### Computed volume per atom and shear modulus across crystals of space group P3m1

Calculated with PET-OMAD-S in UPET 0.3.1, the volume per atom and shear modulus of 10 crystals of space group P3m1 are collected in the table below.

```
crystal     volume per atom (Å³)  shear modulus (GPa)
AlIn4BP6                   22.23                   29
Si4GeC5                    10.65                  166
Mg2Cd4Se5S                 26.90                   14
Al6As5P                    22.47                   37
AlAgS2                     17.87                   26
Ga2InBiP2                  25.36                   25
YInN2                      16.58                   35
GaInSbP3                   24.42                   14
BaSrHgP2                   27.95                   22
Hf2NbCN2                   11.35                  163
```

The largest volume per atom in the table belongs to BaSrHgP2 (27.95 Å³), the smallest to Si4GeC5 (10.65 Å³). Crystals with a higher shear modulus mostly have a smaller volume per atom, though not in every case. Compare Al6As5P with AlAgS2. The shear modulus of Al6As5P is higher (37 GPa against 26 GPa), yet its volume per atom (22.47 Å³) is larger than that of AlAgS2 (17.87 Å³). Of the crystals in the table, 5 contain phosphorus. Their mean volume per atom is 24.49 Å³, compared with 16.67 Å³ for the remainder. As a caveat, a calculation of this type cannot confirm that all of these crystals can be made. Some are known only on paper.